**Debye temperature, shear modulus and longitudinal speed of sound of crystals that contain oxygen**

The values in this table were calculated, not taken from elsewhere: Debye temperature, shear modulus and longitudinal speed of sound for 14 crystals that contain oxygen, from SevenNet-l3i5 runs in SevenNet. The mean atomic mass did not need a calculation and simply followed from the chemical formula.

```
crystal     structure  elastic Debye temperature (K)  mean atomic mass (u)  shear modulus (GPa)  longitudinal speed of sound (km/s)
Bi4PIO4          C2/m                         206.18                   106                24.85                                 3.1
NaAuO          P4/mmm                         237.96                    79                26.62                                 3.3
Ba2As2O5       P2_1/c                         246.30                    56                19.36                                 3.5
CdCuO2          P-4m2                         285.15                    52                27.15                                 4.1
ZnSiO3             Cm                         406.72                    28                31.86                                 5.0
MgZn4HgO6          Cm                         315.89                    49                30.06                                 5.1
MgHgGeSnO6         R3                         390.79                    51                51.13                                 5.2
Ba2TiPbO6       Fm-3m                         445.62                    63                76.77                                 5.8
LuY2ScO6           R3                         466.60                    49                66.15                                 6.1
AlGa2InO6          Pm                         457.54                    38                52.06                                 6.2
Li2Al3CuO6       C2/m                         553.97                    21                46.94                                 6.3
Al2Ga2GeO8       C2/m                         640.46                    30                85.55                                 7.6
Sr2SiGeO6        Pmma                         668.20                    37               114.63                                 7.6
ScAlO3           Imma                         691.23                    24                80.02                                 8.7
```

ScAlO3 had the highest longitudinal speed of sound in the table (8.7 km/s), and Bi4PIO4 had the lowest longitudinal speed of sound (3.1 km/s). There was a general tendency for a higher Debye temperature to go with a higher longitudinal speed of sound. This did not hold for ZnSiO3 compared with MgZn4HgO6. With a higher Debye temperature of 406.72 K against 315.89 K, ZnSiO3 still had a lower longitudinal speed of sound, 5.0 km/s against 5.1 km/s. The 4 crystals that contain aluminium had a mean longitudinal speed of sound of 7.2 km/s, against 4.9 km/s for the rest.